### Computed lattice parameter a and band gap of crystals of space group P3m1 that contain hydrogen

The table summarizes the lattice parameter a and band gap computed for 14 crystals of space group P3m1 that contain hydrogen, using the PBE method as implemented in GPAW.

| crystal | a (Å) | band gap (eV) |
|---|---|---|
| CaGaSiH | 4.115 | 0.290 |
| SrGaSnH | 4.485 | 0.425 |
| BaAlGeH | 4.383 | 0.723 |
| BaSiBH | 3.807 | 0.000 |
| SrGaSiH | 4.209 | 0.483 |
| BaGaGeH | 4.385 | 0.000 |
| CaGaSnH | 4.390 | 0.190 |
| CaGaGeH | 4.165 | 0.453 |
| GaSnPbH | 4.503 | 0.000 |
| GaCdGeH | 4.006 | 0.000 |
| BaAlSiH | 4.336 | 0.724 |
| SrGaGeH | 4.262 | 0.401 |
| SrAlGeH | 4.276 | 0.681 |
| AlGaInH9 | 5.098 | 0.000 |

A clear connection between band gap and lattice parameter a cannot be established from these data. Averaged over the 4 crystals that contain aluminium, the lattice parameter a amounts to 4.523 Å. The average over the rest of the table is 4.233 Å. With 5.098 Å, the lattice parameter a of AlGaInH9 is the largest in the set. The smallest lattice parameter a, 3.807 Å, is calculated for BaSiBH. The lattice parameter a increases monotonically in the series CaGaSiH 4.115 Å, CaGaGeH 4.165 Å, CaGaSnH 4.390 Å, which differs only in one element taken from successive periods of the same group.